The following table holds the density, formation energy and volume per atom of 16 crystals that contain hydrogen. Each value was obtained from a SevenNet-0 calculation in SevenNet.

| crystal | structure | density (g/cm³) | formation energy (eV/atom) | volume per atom (Å³) |
|---|---|---|---|---|
| BaSr2PbHF7 | Pm | 5.0 | -3.115 | 18.00 |
| CaCdH2Cl2O2 | P3m1 | 3.2 | -1.677 | 16.44 |
| Li8H6BrClO6 | Pm | 1.7 | -1.638 | 11.96 |
| InHF2 | P4/mmm | 3.6 | -1.479 | 17.55 |
| CsKSnH6O6 | R3 | 3.5 | -1.372 | 12.25 |
| RbNaH2O2 | Pm | 2.3 | -1.306 | 17.16 |
| AgHF2 | R-3m | 4.2 | -1.300 | 14.48 |
| CsRb3H2Br2 | I4/mmm | 2.8 | -0.963 | 41.59 |
| Zr4H3F | I-42m | 5.9 | -0.745 | 13.72 |
| InH2F | P4/mmm | 3.6 | -0.576 | 15.46 |
| BaLiH3 | cubic perovskite | 3.8 | -0.561 | 12.88 |
| CaH2Se3CCl | C2/m | 3.2 | -0.530 | 21.12 |
| Na2PtH4 | I4/mmm | 4.4 | -0.405 | 13.27 |
| CsBaH3 | cubic perovskite | 3.4 | -0.381 | 26.59 |
| KBaH3 | cubic perovskite | 2.9 | -0.157 | 20.65 |
| VHI | P6_3/mmc | 4.3 | -0.041 | 23.22 |

Within this set, knowing the density of a crystal says little about its volume per atom. A crystal's density equals the mean mass of its atoms over the volume each atom occupies. For masses in u and volumes in Å³, the factor 1.6605 converts this ratio to g/cm³. For the 4 crystals that contain oxygen, the mean density is 2.7 g/cm³. It is 3.9 g/cm³ for all other crystals. Among these crystals, Zr4H3F reaches the highest density. The crystal with the lowest density is Li8H6BrClO6.